# On the mean nearest-neighbour distance and density of states near the Fermi level of crystals of space group Pmm2

What follows is a table of 14 crystals of space group Pmm2 together with their mean nearest-neighbour distance and density of states near the Fermi level. The values are not measured but calculated, using PBE as implemented in CP2K.

```
crystal	mean nearest-neighbour distance (Å)	DOS within 0.2 eV of the Fermi level (states/eV per atom)
Zr4Hf3Pb	3.1491	0.97
Zr4Hf3Sn	3.1448	0.97
Zr4Hf3Ge	3.0582	0.99
Zr4Hf3Si	3.0075	1.04
ScZrTaV	2.8719	1.07
Ta3Al3Ru2	2.6700	0.55
HfNbSiGe	2.6618	0.52
ZrNb3Si4	2.6270	0.49
La2Ga2SbAsP2	2.6050	0.23
TaNb3As2N2	2.4135	0.22
Si3Ge3PbC	2.2460	0.20
HfTiNb2N4	2.1976	0.44
Ba2HgGeO5	2.1555	0.15
TiTaPb2O6	2.1468	0.33
```

The mean nearest-neighbour distance broadly follows the density of states near the Fermi level, so that crystals whose density of states near the Fermi level is higher tend to have a mean nearest-neighbour distance that is larger too. The tendency does not hold everywhere. Compared with Zr4Hf3Pb, ScZrTaV has the higher density of states near the Fermi level (1.07 states/eV per atom against 0.97 states/eV per atom) but a mean nearest-neighbour distance that is smaller, 2.8719 Å against 3.1491 Å.